I calculated the volume per atom and density of 9 crystals of space group I4_1/amd with PET-MAD-S 1.6, using UPET, and put the results in the table below. I didn't compute the mean atomic mass. It is simply worked out from the formula.

| crystal | volume per atom (Å³) | density (g/cm³) | mean atomic mass (u) |
|---|---|---|---|
| CaSi2 | 20.5 | 2.602 | 32.1 |
| HfTiSe4 | 26.0 | 5.778 | 90.4 |
| GeO2 | 10.3 | 5.611 | 34.9 |
| Si2Sn | 24.6 | 3.932 | 58.3 |
| SiO2 | 8.5 | 3.910 | 20.0 |
| ZrO2 | 14.4 | 4.745 | 41.1 |
| NbBO4 | 8.9 | 5.237 | 28.0 |
| NaBiS2 | 23.4 | 5.258 | 74.0 |
| SnO2 | 13.7 | 6.102 | 50.2 |

Crystals with a higher mean atomic mass mostly have a larger volume per atom as well, though not in every case. It doesn't hold for every pair. For SnO2 I get a mean atomic mass of 50.2 u and a volume per atom of 13.7 Å³, for CaSi2 a mean atomic mass of 32.1 u and a volume per atom of 20.5 Å³, so SnO2 has the higher mean atomic mass but its volume per atom is smaller. Averaged over the 5 crystals that contain oxygen, the volume per atom is 11.2 Å³. For the rest it is 23.6 Å³. HfTiSe4 has the largest volume per atom in the table at 26.0 Å³, and SiO2 has the smallest volume per atom at 8.5 Å³. Replacing one element by the next one down its group (SiO2 8.5 Å³, GeO2 10.3 Å³, SnO2 13.7 Å³) raises the volume per atom every time.